This table holds calculated gap between filled and empty levels and maximum atomic spin moment for 15 point defects in crystals that contain hydrogen. The method was HSE06, and the program VASP 6.6.1. The crystal structures had been relaxed beforehand with a different method, r2SCAN.

| crystal | crystal structure | defect | gap between filled and empty levels (eV) | max. spin moment of an atom (μB) |
|---|---|---|---|---|
| MgH2 | rutile | Cu-doped, cell of 48 atoms | 1.562 | 0.48 |
| CoH4Cl2O2 | C2/m | 12.5% Te | 1.310 | 2.70 |
| LaYH6O6 | P-6 | Li interstitial, cell of 29 atoms | 1.074 | 0.05 |
| MnH4Cl2O2 | C2/m | Se-doped, cell of 36 atoms | 0.968 | 4.59 |
| AgHF2 | R-3m | F vacancy, cell of 31 atoms | 0.625 | 0.13 |
| BaH2 | Pnma | Sc-doped, cell of 24 atoms | 0.482 | 0.04 |
| MnNiHO3 | Cmc2_1 | Li interstitial, cell of 25 atoms | 0.299 | 4.44 |
| Ba2H3NO6 | P-62m | K-doped, cell of 24 atoms | 0.164 | 0.14 |
| NaHS | P2_1/m | Na vacancy, cell of 35 atoms | 0.000 | 0.12 |
| NaHO | – | 25% P, sheet | 0.000 | 0.41 |
| CdHClO | P6_3mc | P-doped, cell of 32 atoms | 0.000 | 0.33 |
| NaHF2 | I4/mcm | Na vacancy, cell of 31 atoms | 0.000 | 0.10 |
| LiHF2 | R-3m | S-doped, cell of 32 atoms | 0.000 | 0.56 |
| YHSe | P-6m2 | Bi-doped, cell of 24 atoms | 0.000 | 0.34 |
| Al5HO8 | P6_3mc | Zn-doped, cell of 28 atoms | 0.000 | 0.26 |

Averaged over the 3 crystals that contain sodium, the gap between filled and empty levels is 0.000 eV, against 0.540 eV for the remaining crystals. In this table the maximum atomic spin moment and the gap between filled and empty levels show no clear relation.